## Calculated distance to the site's neighbours and change in volume per atom: point defects in crystals that contain tellurium

Each row is one of 11 point defects in crystals that contain tellurium, with its distance to the site's neighbours and change in volume per atom as calculated with MACE-MPA-0 in MACE 0.3.16.

| crystal | crystal structure | defect | mean distance to neighbours (Å) | change in volume (%) |
|---|---|---|---|---|
| ZnHg6Te6Se | R3m | 16.7% P | 2.5988 | -3.839 |
| CdTe | wurtzite | Fe-doped, cell of 36 atoms | 2.6685 | -1.427 |
| MgHg2Te2S | P3m1 | Ga-doped, cell of 24 atoms | 2.3307 | -0.173 |
| Li3TlTe3 | Pm-3m | Pb-doped, cell of 56 atoms | 3.0516 | 0.232 |
| Ge2TeSe | Cm | 11.1% Bi, −1% biaxial strain in the (010) plane | 2.9536 | 0.371 |
| Sb2As2Te5Se | Cm | P-doped, cell of 30 atoms | 2.9905 | 0.374 |
| ZnCdHgTe3 | P3m1 | In-doped, cell of 24 atoms | 2.8583 | 0.531 |
| Li2FeTe2 | P-4m2 | 16.7% W | 2.6940 | 0.690 |
| CdHgTeSe | Pmm2 | 12.5% Br | 3.1139 | 0.972 |
| CdHgTeS | Pmm2 | Sb-doped, cell of 32 atoms | 2.8625 | 1.060 |
| In4Te3 | R-3m | 16.7% Cl | 3.4073 | 3.202 |

On the whole, change in volume per atom and distance to the site's neighbours go up together, in the sense that crystals whose change in volume per atom is larger mostly have a larger distance to the site's neighbours. One exception is Li2FeTe2 with 16.7% W against Pb-doped Li3TlTe3: Li2FeTe2 with 16.7% W has the larger change in volume per atom (0.690 % against 0.232 %), yet its distance to the site's neighbours is smaller, 2.6940 Å against 3.0516 Å. Of all the crystals here, In4Te3 with 16.7% Cl gives the largest distance to the site's neighbours, 3.4073 Å, and Ga-doped MgHg2Te2S the smallest distance to the site's neighbours, 2.3307 Å.